**Point defects in crystals that contain tin: calculated change in volume per atom, density of states near the Fermi level and substitution energy**

The values below are change in volume per atom, density of states near the Fermi level and substitution energy of 8 point defects in crystals that contain tin, computed with PBEsol as implemented in VASP.

| crystal | crystal structure | defect | change in volume (%) | DOS within 0.4 eV of the Fermi level (states/eV per atom) | substitution energy (eV) |
|---|---|---|---|---|---|
| SnGeSiC | P6_3mc | In-doped, cell of 32 atoms | 1.46 | 0.1 | 1.288 |
| CoSn2 | I4/mcm | Bi-doped, cell of 24 atoms | 1.21 | 0.6 | 0.739 |
| Si6SnC | R3m | Bi-doped, cell of 32 atoms | 0.72 | 0.2 | 0.856 |
| Cs4Au7Sn2 | R-3m | Ag-doped, cell of 26 atoms | 0.34 | 0.3 | 0.405 |
| PtSn2 | fluorite | Sb-doped, cell of 24 atoms | 0.30 | 0.4 | 0.461 |
| MgCu4Sn | F-43m | Al-doped, cell of 24 atoms | -0.67 | 0.2 | 0.530 |
| Nb2SnC | P6_3/mmc | As-doped, cell of 32 atoms | -1.21 | 0.5 | -0.262 |
| AuSnBi | P3m1 | Al-doped, cell of 27 atoms | -1.38 | 0.5 | 0.210 |

Of all entries, In-doped SnGeSiC has the largest change in volume per atom, 1.46 %, and Al-doped AuSnBi the smallest, -1.38 %. Where the substitution energy is higher, the change in volume per atom is usually larger too. Against this tendency, Al-doped MgCu4Sn combines a higher substitution energy than Ag-doped Cs4Au7Sn2 (0.530 eV against 0.405 eV) with a change in volume per atom that is smaller (-0.67 % against 0.34 %). The energies listed are for neutral defects, where atoms are exchanged with the pure elements.